### Computed maximum zone-centre phonon frequency without LO shift, density and mean nearest-neighbour distance for crystals that contain oxygen

The table below has 12 crystals that contain oxygen in it. The columns are maximum zone-centre phonon frequency without LO shift, density and mean nearest-neighbour distance. None of it is measured. It all comes from SevenNet-0 runs in SevenNet 0.13.0.

```
crystal           structure  max. phonon at Γ, no LO shift (cm⁻¹)  density (g/cm³)  mean nearest-neighbour distance (Å)
SrSc2HfO6               R32                                714.32             5.80                                 2.05
Sr4TaRhO8              C2/m                                746.28             6.16                                 2.14
SrTiCuO4               I4mm                                714.90             5.19                                 2.02
K3TaNb2O9                Cm                                840.85             5.16                                 2.10
Sr2InPO6              Fm-3m                                866.91             5.84                                 1.99
AlInO3     cubic perovskite                                731.70             6.15                                 2.01
NbRuO4                 Cmmm                                617.59             6.16                                 2.02
ScInCu2O4             P-3m1                                701.39             5.34                                 1.93
BaTiO3     cubic perovskite                                435.94             5.89                                 2.18
TbY2ClO4             P4/mmm                                535.04             5.25                                 2.37
Ba2TaSnO6            P4/mmm                                504.56             7.47                                 2.23
LuScTa2O8                P2                                784.56             7.96                                 1.98
```

The density runs from 5.16 g/cm³ for K3TaNb2O9 up to 7.96 g/cm³ for LuScTa2O8. The maximum zone-centre phonon frequency without LO shift doesn't tell you much about the density here. They aren't related in any clear way. Mean density: 6.69 g/cm³ for the 4 crystals that contain tantalum, 5.70 g/cm³ for the others.